For this exercise we calculated the outward shift of the neighbours, gap between filled and empty levels and defect formation energy of 8 point defects in crystals that contain bromine with PBE, using VASP, and collected the results in the table.

```
crystal      crystal structure                                                                        defect  mean outward shift of neighbours (Å)  gap between filled and empty levels (eV)  defect formation energy (eV)
CaMgAsBr                  Pmm2                                                  As vacancy, cell of 31 atoms                                -0.295                                     0.194                           2.9
Li2BrCl                   R-3m                                           Cl-on-Br antisite, cell of 28 atoms                                -0.107                                     5.119                          -0.5
Na2Ag2BrCl3               Pmm2  Cl-on-Br antisite, +2.4% biaxial strain in the (001) plane, cell of 32 atoms                                -0.074                                     2.158                          -0.3
Na6BrCl5                  Cmmm                                    Na vacancy (site 4 of 4), cell of 23 atoms                                 0.036                                     0.000                           4.6
Na3GdBr6                    R3                                    Na vacancy (site 1 of 3), cell of 29 atoms                                 0.082                                     0.000                           4.3
Cu6As2P3Br3                 R3                             Br-on-As antisite (site 2 of 2), cell of 28 atoms                                 0.159                                     0.000                           0.6
CsKBr2                    R-3m                                            Cs-on-K antisite, cell of 28 atoms                                 0.167                                     4.269                           0.0
Mg2SnBr6                     –                                           Mg vacancy, sheet, cell of 26 atoms                                 0.272                                     0.711                           4.4
```

Compare the gap between filled and empty levels with the defect formation energy: where the first is larger, the second is usually lower. A counterexample is found in the Mg vacancy in Mg2SnBr6 and the Br-on-As antisite in Cu6As2P3Br3: 0.711 eV against 0.000 eV in gap between filled and empty levels, so the Mg vacancy in Mg2SnBr6 has the larger gap between filled and empty levels, but 4.4 eV against 0.6 eV in defect formation energy, so its defect formation energy is higher. The defect formation energy ranges from -0.5 eV for the Cl-on-Br antisite in Li2BrCl to 4.6 eV for the Na vacancy in Na6BrCl5. We treat the defects as neutral, and the defect energies are given for exchange of atoms with the pure elements.